Net spin moment per atom, density of states near the Fermi level and degree of spin polarisation near the Fermi level for crystals that contain sulfur

We calculated the net spin moment per atom, density of states near the Fermi level and degree of spin polarisation near the Fermi level of 7 crystals that contain sulfur. The method was LDA, and the program was SIESTA. The results are in the table.

<table>
<tr><th>crystal</th><th>structure</th><th>net moment per atom (μB)</th><th>DOS within 0.2 eV of the Fermi level (states/eV per atom)</th><th>degree of spin polarisation (%)</th></tr>
<tr><td>CrCdS2</td><td>R3m</td><td>1.000</td><td>0.497</td><td>99.8</td></tr>
<tr><td>VPt2S6</td><td>C2/m</td><td>0.127</td><td>0.432</td><td>76.8</td></tr>
<tr><td>TlCo2S2</td><td>I4/mmm</td><td>0.276</td><td>0.799</td><td>9.9</td></tr>
<tr><td>VSnSeS3</td><td>P3m1</td><td>0.181</td><td>0.469</td><td>63.6</td></tr>
<tr><td>V3S4</td><td>C2/m</td><td>0.211</td><td>0.669</td><td>3.3</td></tr>
<tr><td>VPtS4</td><td>P2/m</td><td>0.179</td><td>0.433</td><td>72.5</td></tr>
<tr><td>CdCoS2</td><td>R3m</td><td>0.234</td><td>0.786</td><td>9.3</td></tr>
</table>

The highest density of states near the Fermi level belonged to TlCo2S2. It came to 0.799 states/eV per atom. The lowest belonged to VPt2S6, at 0.432 states/eV per atom. Density of states near the Fermi level and net spin moment per atom tended to rise together. A higher density of states near the Fermi level usually came with a larger net spin moment per atom. An exception appeared with CdCoS2. Its density of states near the Fermi level of 0.786 states/eV per atom exceeded the 0.497 states/eV per atom of CrCdS2. Its net spin moment per atom of 0.234 μB was nonetheless smaller than that of CrCdS2, which was 1.000 μB. The 4 crystals that contain vanadium had a mean density of states near the Fermi level of 0.501 states/eV per atom. The others averaged 0.694 states/eV per atom.